The table below lists the density, formation energy and basal-plane product of resistivity and mean free path of 6 crystals of space group P-3m1 that contain lithium. All values were calculated with PBEsol in VASP.

```
crystal   density (g/cm³)  formation energy (eV/atom)  basal-plane product of resistivity and mean free path (×10⁻¹⁶ Ω m²)
Na5Li                1.01                      0.0268                                                                 13.7
LiTiS2               3.24                     -1.5139                                                                 10.4
LiCd2Ag3             8.86                     -0.1391                                                                  9.7
Na2Li                0.95                      0.0435                                                                 13.3
Li2CdAg3             7.68                     -0.1835                                                                 10.5
NaLi5                0.70                      0.0298                                                                 10.6
```

There is a tendency here: a larger basal-plane product of resistivity and mean free path usually goes along with a lower density. Here is one case that does not fit: the basal-plane product of resistivity and mean free path is 13.7 ×10⁻¹⁶ Ω m² for Na5Li and 10.6 ×10⁻¹⁶ Ω m² for NaLi5, while the density is 1.01 g/cm³ for Na5Li and 0.70 g/cm³ for NaLi5, so Na5Li has the higher density of the two. The 3 crystals that contain sodium have a mean basal-plane product of resistivity and mean free path of 12.5 ×10⁻¹⁶ Ω m². For the others, the mean is 10.2 ×10⁻¹⁶ Ω m².